## Minimum direct gap and mean nearest-neighbour distance for crystals that contain tin

The minimum direct gap and mean nearest-neighbour distance given below for 9 crystals that contain tin were obtained from HSE06 calculations performed with VASP. We note that the mean atomic mass follows from the composition and was not computed.

```
crystal	minimum direct gap (eV)	mean atomic mass (u)	mean nearest-neighbour distance (Å)
CaSnO3 (cubic perovskite)	4.568	41	2.175
ZnSnO3 (I4/mcm)	2.229	46	2.056
SnO2 (fluorite)	3.304	50	2.188
SrSnO3 (Imma)	3.551	51	2.144
Ca3SnO (Pm-3m)	0.436	51	2.616
ZnCdCu4Sn2S8 (C2)	1.382	58	2.357
SiSn (P-3m1)	0.898	73	2.533
Sn3PbTe4 (Pm-3m)	0.218	134	3.198
TaIrSn (half-Heusler)	2.353	164	2.674
```

- There is a general tendency for the mean nearest-neighbour distance to decrease as the minimum direct gap increases.
- CaSnO3 and ZnSnO3 depart from this trend: CaSnO3 has the larger minimum direct gap (4.568 eV against 2.229 eV), yet its mean nearest-neighbour distance is larger (2.175 Å against 2.056 Å).
- Across the table, the minimum direct gap is largest for CaSnO3 (4.568 eV) and smallest for Sn3PbTe4 (0.218 eV).